## Computed values of surface energy and density of states near the Fermi level for films with (110) faces

I used CP2K with LDA to calculate the surface energy and density of states near the Fermi level of 10 films with (110) faces. The table collects the results.

| crystal | crystal structure | film | surface energy (J/m²) | DOS within 0.2 eV of the Fermi level (states/eV per atom) |
|---|---|---|---|---|
| MoSi2(110) | I4/mmm | 4.6 Å | 2.56 | 0.7 |
| MgIn(110) | P4/mmm | 6.9 Å | 0.70 | 0.5 |
| Al2CuAg(110) | P4mm | 4.0 Å | 1.30 | 0.4 |
| Co(110) | fcc | 3.7 Å | 3.15 | 1.5 |
| NiSi(110) | Pmmn | 8.8 Å | 1.27 | 0.2 |
| Ti2AlMo(110) | Heusler | 11.1 Å | 2.43 | 0.9 |
| LaC2(110) | I4/mmm | 11.2 Å | 0.77 | 0.3 |
| Al2CoCu(110) | P4/mmm | 4.0 Å | 1.97 | 0.8 |
| ZrAlC2(110) | P4/mmm | 9.1 Å | 1.38 | 0.6 |
| Fe3CoB2(110) | Fmm2 | 8.8 Å | 3.34 | 0.7 |

As a rule, the surface energy and the density of states near the Fermi level rise together in this table, though not in every case. I note Fe3CoB2(110) and Ti2AlMo(110) as one departure from the rule. The surface energy of Fe3CoB2(110) (3.34 J/m²) is higher than that of Ti2AlMo(110) (2.43 J/m²), and still its density of states near the Fermi level, 0.7 states/eV per atom, is lower than 0.9 states/eV per atom. For the crystals that contain cobalt, 3 in all, the surface energy averages 2.82 J/m², while the others average 1.49 J/m². The surface energy of Fe3CoB2(110), 3.34 J/m², is the highest in the table, and that of MgIn(110), 0.70 J/m², is the lowest.